## Results for crystals of space group I4/m: effective electron mass, mean nearest-neighbour distance and band gap

Collected below are the effective electron mass, mean nearest-neighbour distance and band gap of 8 crystals of space group I4/m, obtained from PBE calculations carried out with VASP.

| crystal | electron mass (mₑ) | mean nearest-neighbour distance (Å) | band gap (eV) |
|---|---|---|---|
| Sr2SnPbO6 | 0.27 | 2.2028 | 0.711 |
| SnO2 | 0.30 | 2.0849 | 1.675 |
| Mg4ZnS5 | 0.40 | 2.5820 | 1.846 |
| Mg2HfSnO6 | 0.30 | 2.0953 | 2.119 |
| Li6Br3N | 0.35 | 2.1484 | 2.247 |
| PbTiO3 | 1.09 | 1.9312 | 2.406 |
| Li6I3N | 0.31 | 2.2349 | 2.503 |
| Sr2TaGaO6 | 1.39 | 2.1286 | 4.066 |

The table shows a general tendency for the band gap to rise with the effective electron mass, even if individual crystals depart from it. The tendency is not without exceptions. Thus Mg4ZnS5 has a larger effective electron mass than Li6I3N (0.40 mₑ against 0.31 mₑ), yet its band gap is smaller: 1.846 eV compared with 2.503 eV.